The table below lists the maximum zone-centre phonon frequency without LO shift, elastic constant C33 and density of 7 crystals of three elements. All values were calculated with PBE in VASP.

| crystal | structure | max. phonon at Γ, no LO shift (cm⁻¹) | C33 (GPa) | density (g/cm³) |
|---|---|---|---|---|
| Zn5TeC2 | P-62m | 769.0 | 249 | 5.8 |
| MoSiC2 | P6_3mc | 760.0 | 425 | 5.2 |
| Ru4SiGe3 | R3 | 395.4 | 345 | 9.4 |
| ZnHgS2 | P6_3mc | 313.9 | 111 | 5.9 |
| BaMg2Bi2 | P-3m1 | 219.4 | 57 | 5.7 |
| Zn2NiPd | P4/mmm | 214.7 | 175 | 9.2 |
| Pb2SbCl | P3m1 | 125.7 | 22 | 6.3 |

The highest elastic constant C33 in the table is found for MoSiC2 (425 GPa), and the lowest elastic constant C33 for Pb2SbCl (22 GPa). It can be seen that maximum zone-centre phonon frequency without LO shift and elastic constant C33 mostly rise together: the crystals with a higher maximum zone-centre phonon frequency without LO shift usually have a higher elastic constant C33. An exception to this tendency is formed by Zn5TeC2 and MoSiC2. The maximum zone-centre phonon frequency without LO shift of Zn5TeC2 is higher (769.0 cm⁻¹ against 760.0 cm⁻¹), yet its elastic constant C33 (249 GPa) is lower than that of MoSiC2 (425 GPa). Zn5TeC2 and MoSiC2 have nearly the same maximum zone-centre phonon frequency without LO shift, 769.0 cm⁻¹ and 760.0 cm⁻¹, but clearly different values of elastic constant C33: 249 GPa for Zn5TeC2 and 425 GPa for MoSiC2.